### Calculated band gap and electron affinity of single layers

Below are calculated values for 10 single layers. The table gives the band gap and electron affinity, computed with PBEsol in VASP.

| crystal | band gap (eV) | electron affinity (eV) |
|---|---|---|
| Ba3SO6 | 3.12 | 1.351 |
| GeSiO3 | 4.34 | 1.569 |
| SnPHO3 | 4.04 | 2.026 |
| BaSrI2F2 | 4.34 | 2.448 |
| TaReSe4 | 1.22 | 4.052 |
| Pt3SnS8 | 1.29 | 4.798 |
| PbAsSe | 0.84 | 4.899 |
| AlGaPBr | 0.44 | 4.934 |
| Hf2Sn2Se5S3 | 0.79 | 5.165 |
| TiCdBr3Cl3 | 1.65 | 5.585 |

Crystals with a larger electron affinity mostly have a smaller band gap. TiCdBr3Cl3 and PbAsSe go against this. TiCdBr3Cl3 has a larger electron affinity (5.585 eV against 4.899 eV), yet its band gap is larger (1.65 eV against 0.84 eV). The 3 crystals that contain oxygen have a mean band gap of 3.83 eV. The others have a mean of 1.51 eV.